### Table of effective electron mass, band gap and effective hole mass for crystals that contain oxygen

The following table gives effective electron mass, band gap and effective hole mass for 13 crystals that contain oxygen, as calculated by VASP 6.6.1 at the LDA+U level. All structures had been relaxed beforehand using PBEsol. Mean atomic mass is derived from the formula, not from the calculations.

```
crystal	structure	electron mass (mₑ)	band gap (eV)	mean atomic mass (u)	hole mass (mₑ)
SiCO4	P2_1	0.59	6.2	17	2.48
Sr3TeO6	R-3	0.45	3.2	49	1.92
ZrTiPb2O6	Cm	0.34	2.7	65	0.53
ZnCr2O4	I4_1/amd	0.84	2.6	33	2.05
ZrTiPb2O6	P4/mmm	0.27	2.2	65	0.43
In2Pb3O5F2	I4/mmm	0.48	1.8	81	0.76
ZrCuWO6	P4_2nm	2.43	1.6	48	2.08
ZrTiSn2O6	P4/mmm	0.25	1.5	47	0.35
Y2Mn2O7	Fd-3m	0.84	1.3	36	1.51
TiTeO4	Cmmm	0.45	1.1	40	2.05
Mg2Pt3O8	P6_3mc	1.34	1.0	59	4.06
SnTeO4	Cmmm	0.44	0.6	52	0.61
GeTeO4	Cmmm	0.85	0.5	44	0.55
```

- The data show a general tendency for effective hole mass to increase as effective electron mass increases.
- GeTeO4 and TiTeO4 do not follow this tendency. The effective electron mass of GeTeO4 is larger (0.85 mₑ vs. 0.45 mₑ), yet its effective hole mass is smaller than that of TiTeO4 (0.55 mₑ vs. 2.05 mₑ).
- Effective electron mass is almost equal for ZnCr2O4 (0.84 mₑ) and GeTeO4 (0.85 mₑ), whereas effective hole mass is 2.05 mₑ and 0.55 mₑ respectively.